Computed densities of states near the Fermi level of crystals that contain indium

Calculations with r2SCAN+D3(BJ) in GPAW gave the densities of states near the Fermi level of 8 crystals that contain indium, which are listed in the table. The structures used here had first been relaxed with PBE. Mean atomic masses were taken from the formulas, not from the calculations.

```
crystal    structure  mean atomic mass (u)  DOS within 0.2 eV of the Fermi level (states/eV per atom)
InHg            R-3m                 157.7                                                        0.4
KIn4          I4/mmm                  99.7                                                        0.3
GaInSbAs3       P3m1                  88.5                                                        0.1
InBi          P4/nmm                 161.9                                                        0.3
SrGa2In2        Imm2                  91.3                                                        0.3
GaInAsN         Pmm2                  68.4                                                        0.2
InCuSe2          R3m                  84.1                                                        0.1
GaInBAs3        P3m1                  70.0                                                        0.0
```

The density of states near the Fermi level was highest for InHg and lowest for GaInBAs3, with values of 0.4 states/eV per atom and 0.0 states/eV per atom. Where the mean atomic mass was higher, the density of states near the Fermi level was mostly higher too.

Not every pair followed it. GaInSbAs3 had a higher mean atomic mass than GaInAsN (88.5 u against 68.4 u), but a density of states near the Fermi level of 0.1 states/eV per atom, which was lower than the 0.2 states/eV per atom of GaInAsN. The mean density of states near the Fermi level was 0.1 states/eV per atom for the 3 crystals that contain arsenic and 0.3 states/eV per atom for the rest.